This section turns to 9 films that contain gallium, whose ionisation energy, electron affinity and minimum direct gap were computed with PW91 as implemented in GPAW 26.7.0 and are listed in the table that follows. The crystal structures used in these calculations had previously been relaxed with PBEsol.

| crystal | crystal structure | film | ionisation energy (eV) | electron affinity (eV) | minimum direct gap (eV) |
|---|---|---|---|---|---|
| Al2GaAsP2(11-20) | P3m1 | 5.9 Å | 5.50 | 5.092 | 0.5 |
| AlGa2As2P(100) | I-4m2 | 5.9 Å | 5.25 | 4.993 | 0.7 |
| Ga2InN3(100) | Cmc2_1 | 9.9 Å | 6.19 | 4.867 | 1.3 |
| Ga2PN(11-20) | P3m1 | 5.3 Å | 5.44 | 4.370 | 1.3 |
| Al2Ga2In2As3P3(100) | – | 8 Å, P at the surface | 5.26 | 4.168 | 1.1 |
| Al2Ga2In2Sb3As3(100) | – | 8 Å, Sb at the surface | 4.36 | 3.997 | 0.5 |
| GaIn2As2P(11-20) | P3m1 | 8.3 Å | 5.07 | 3.960 | 1.1 |
| GaInAs2(100) | Pmn2_1 | 8.3 Å | 4.99 | 3.936 | 1.1 |
| ScAlGaN3(110) | I4mm | 8.6 Å | 4.22 | 2.651 | 1.6 |

As a rough tendency, rather than a strict rule, the electron affinity is larger for those crystals whose ionisation energy is higher. The comparison between Ga2PN(11-20) and AlGa2As2P(100) does not fit this picture. The ionisation energy of Ga2PN(11-20) is 5.44 eV, higher than the 5.25 eV of AlGa2As2P(100), but the electron affinity of Ga2PN(11-20) is smaller, at 4.370 eV compared with 4.993 eV.

The 5 crystals that contain phosphorus have a mean electron affinity of 4.517 eV, while the remaining ones have a mean of 3.863 eV. Within this set, Al2GaAsP2(11-20) has the largest electron affinity, at 5.092 eV, whereas ScAlGaN3(110) has the smallest electron affinity, at 2.651 eV.